Here we compare 9 crystals of two elements. For each one the table gives the Fermi velocity and formation energy. The values come from rMS-RPBEl calculations in VASP 6.6.1.

```
crystal,mean Fermi velocity (×10⁵ m/s),formation energy (eV/atom)
YAs (CsCl type),3.88,-1.1080
PtRh3 (I4/mmm),4.26,-0.0301
Pt3Mo (I4/mmm),4.42,-0.3153
NbTe (NiAs type),4.65,-0.1698
TaRh (P4/mmm),6.28,-0.5078
TaAu (P4/mmm),6.45,-0.1202
Ag3Pt (Cu3Au type),8.22,0.0343
Ag3Pd (Cu3Au type),8.93,-0.0422
Ag3Pt (I4/mmm),8.95,0.0404
```

At the top of the Fermi velocity scale stands Ag3Pt (I4/mmm), with 8.95 ×10⁵ m/s. At the bottom stands YAs, with 3.88 ×10⁵ m/s. As a rule, a higher Fermi velocity comes with a higher formation energy. The rule is a tendency, not a law. An exception is TaRh against PtRh3. Its Fermi velocity is higher (6.28 ×10⁵ m/s against 4.26 ×10⁵ m/s), yet its formation energy is lower (−0.5078 eV/atom against −0.0301 eV/atom). Group the crystals. Those that contain silver (3 of them) average 8.70 ×10⁵ m/s in Fermi velocity. The remaining ones average 4.99 ×10⁵ m/s.